10 crystals with the rutile structure, each with its maximum zone-centre phonon frequency without LO shift, Poisson's ratio and lattice parameter c. The numbers come from my MACE-MPA-0 calculations in MACE 0.3.16.

```
crystal  max. phonon at Γ, no LO shift (cm⁻¹)  Poisson's ratio  c (Å)
RuO2                                      572             0.36  3.109
NbO2                                      534             0.36  2.951
IrO2                                      661             0.36  3.204
VO2                                       704             0.32  3.025
SnO2                                      706             0.29  3.227
HfO2                                      749             0.29  3.225
TiO2                                      761             0.28  2.967
Ti2N                                      565             0.27  3.023
GeO2                                      775             0.24  2.909
SiO2                                      924             0.21  2.698
```

A higher Poisson's ratio tends to go with a lower maximum zone-centre phonon frequency without LO shift, though not in every case. Compare VO2 and Ti2N. The Poisson's ratio of VO2 is higher (0.32 against 0.27), but its maximum zone-centre phonon frequency without LO shift, 704 cm⁻¹, is higher than that of Ti2N, 565 cm⁻¹. The maximum zone-centre phonon frequency without LO shift is highest for SiO2, with 924 cm⁻¹, and lowest for NbO2, with 534 cm⁻¹. SiO2 924 cm⁻¹, GeO2 775 cm⁻¹, SnO2 706 cm⁻¹: one element moves down the periodic table, and the maximum zone-centre phonon frequency without LO shift goes down at each step.